### The elastic constant C13 and bulk modulus of crystals of two elements

For 8 crystals of two elements, we collect here the elastic constant C13 and bulk modulus as calculated with PET-OMat-S using UPET 0.3.1.

| crystal | structure | C13 (GPa) | bulk modulus (GPa) |
|---|---|---|---|
| FePt9 | P-6m2 | 185.66 | 228 |
| TaP | P-62m | 123.23 | 161 |
| AgPt | NiAs type | 99.31 | 158 |
| CoCu2 | CdI2 type | 86.18 | 157 |
| MnAl | P4/mmm | 92.12 | 139 |
| CuAg3 | I4/mmm | 87.13 | 96 |
| Si5Sn3 | R3m | 26.81 | 59 |
| NaGe5 | P-42_1m | 21.99 | 46 |

There is a general trend for the bulk modulus to be higher where the elastic constant C13 is higher. Not every crystal follows this pattern. Compare MnAl and CoCu2, whose elastic constant C13 values are 92.12 GPa and 86.18 GPa, respectively. Although the elastic constant C13 of MnAl is higher, its bulk modulus (139 GPa) is lower than that of CoCu2 (157 GPa). Among these crystals, FePt9 has the highest bulk modulus at 228 GPa, while NaGe5 has the lowest at 46 GPa.